**Mean nearest-neighbour distance, formation energy and density of crystals of three elements: calculated values**

The table lists the mean nearest-neighbour distance, formation energy and density of 9 crystals of three elements, calculated with rVV10 in the unnamed code. The column for mean atomic mass follows directly from each formula and involves no calculation of the crystal.

```
crystal,structure,mean nearest-neighbour distance (Å),formation energy (eV/atom),density (g/cm³),mean atomic mass (u)
VMo3S8,Pm,2.415,-0.83,4.47,49.61
Hg2SeS,P4/mmm,2.864,-0.06,9.03,128.05
Sr3PbO4,I4mm,2.409,-2.34,6.17,66.76
CuSnO2,Cm,1.978,-0.93,5.76,53.56
ZrTiS6,Pm,2.323,-1.25,3.39,41.43
InCuSe,Pma2,2.501,-0.07,5.79,85.78
Mo4Te7Se,P3m1,2.735,-0.22,7.25,113.00
HfPbCl6,Pmma,2.682,-1.45,4.49,74.80
C4S3Cl4,P-1,1.675,-0.06,2.13,26.00
```

Sorting by mean atomic mass shows a tendency: a higher mean atomic mass is usually paired with a larger mean nearest-neighbour distance. The tendency does not hold for Sr3PbO4 and VMo3S8. Although Sr3PbO4 has the higher mean atomic mass, 66.76 u against 49.61 u, its mean nearest-neighbour distance of 2.409 Å is smaller than the 2.415 Å of VMo3S8. The extremes of mean nearest-neighbour distance are 2.864 Å for Hg2SeS and 1.675 Å for C4S3Cl4.